Below are 12 germanium-doped crystals with their distance to the site's neighbours and change in volume per atom. I computed every value in UPET at the PET-OMat-S level.

\begin{tabular}{lrrrr}
\hline
crystal & crystal structure & defect & mean distance to neighbours (Å) & change in volume (\%) \\
\hline
VGaC2 & Cm & Ge-doped, cell of 40 atoms & 1.998 & -0.25 \\
BeSnAs2 & I-42d & Ge-doped, cell of 32 atoms & 2.513 & -1.32 \\
AlGaSbAs & R3m & Ge-doped, +2\% biaxial strain in the (0001) plane, cell of 28 atoms & 2.523 & 0.05 \\
GaAlN2 & P-4m2 & Ge-doped, cell of 32 atoms & 2.290 & 5.56 \\
LuRu2Si2 & I4/mmm & Ge-doped, cell of 25 atoms & 2.444 & 0.72 \\
AlN & zinc blende & Ge-doped, cell of 32 atoms & 2.288 & 5.84 \\
GaBP2 & P3m1 & Ge-doped, cell of 36 atoms & 2.299 & -0.15 \\
InBSb2 & P-4m2 & Ge-doped, cell of 32 atoms & 2.715 & -0.88 \\
CeIr2Si2 & P4/nmm & Ge-doped, cell of 30 atoms & 2.511 & 0.65 \\
Al2O3 & C2/m & Ge-doped, cell of 60 atoms & 1.779 & -0.10 \\
Ta2AsP & Imm2 & Ge-doped, cell of 36 atoms & 2.618 & 0.69 \\
Al4AsP3 & I-42m & Ge-doped, −0.5\% biaxial strain in the (001) plane, cell of 32 atoms & 2.450 & 0.64 \\
\hline
\end{tabular}

- The change in volume per atom ranges from -1.32 % for Ge-doped BeSnAs2 up to 5.84 % for Ge-doped AlN.
- Knowing the distance to the site's neighbours of a crystal in this table tells little about its change in volume per atom.
- The 5 crystals that contain aluminium have a mean change in volume per atom of 2.40 %, the others one of -0.08 %.
- For Ge-doped AlN I get a distance to the site's neighbours of 2.288 Å and for Ge-doped GaBP2 one of 2.299 Å, nearly the same. The change in volume per atom, however, is 5.84 % for Ge-doped AlN and -0.15 % for Ge-doped GaBP2.